## Calculated maximum atomic spin moment and mean nearest-neighbour distance across crystals of four elements

Below are calculated maximum atomic spin moment and mean nearest-neighbour distance for 9 crystals of four elements. The calculations used PBEsol and ran in Quantum ESPRESSO. No calculation went into the mean atomic mass. The formula determines it.

```
crystal	max. spin moment of an atom (μB)	mean nearest-neighbour distance (Å)	mean atomic mass (u)
Mn3Ni7PdPt (Pmmm)	3.2	2.4886	73.10
MnNiRhSi (F-43m)	3.3	2.5074	61.16
Ba3Mn2RhO9 (R3m)	2.2	2.0950	51.25
La3YFe4O12 (Im-3m)	2.4	2.0527	46.05
V2CdSnO6 (R3)	0.9	1.9405	42.90
MnAl4Co2Ni (Pmmm)	1.2	2.4572	42.43
HfTiV2O8 (C222)	0.8	1.9157	38.02
NaLiFe2F6 (Amm2)	3.4	2.0698	25.56
VAlHN2 (P-6m2)	0.5	1.8216	21.39
```

The maximum atomic spin moment ranges from 0.5 μB for VAlHN2 up to 3.4 μB for NaLiFe2F6. In most cases, the crystal with the larger maximum atomic spin moment also has the larger mean nearest-neighbour distance.

The tendency does not hold for La3YFe4O12 and MnAl4Co2Ni. With 2.4 μB against 1.2 μB, La3YFe4O12 has the larger maximum atomic spin moment, but with 2.0527 Å against 2.4572 Å, its mean nearest-neighbour distance is smaller. Split the table in two. The 3 crystals that contain vanadium average 0.7 μB in maximum atomic spin moment, the rest 2.6 μB.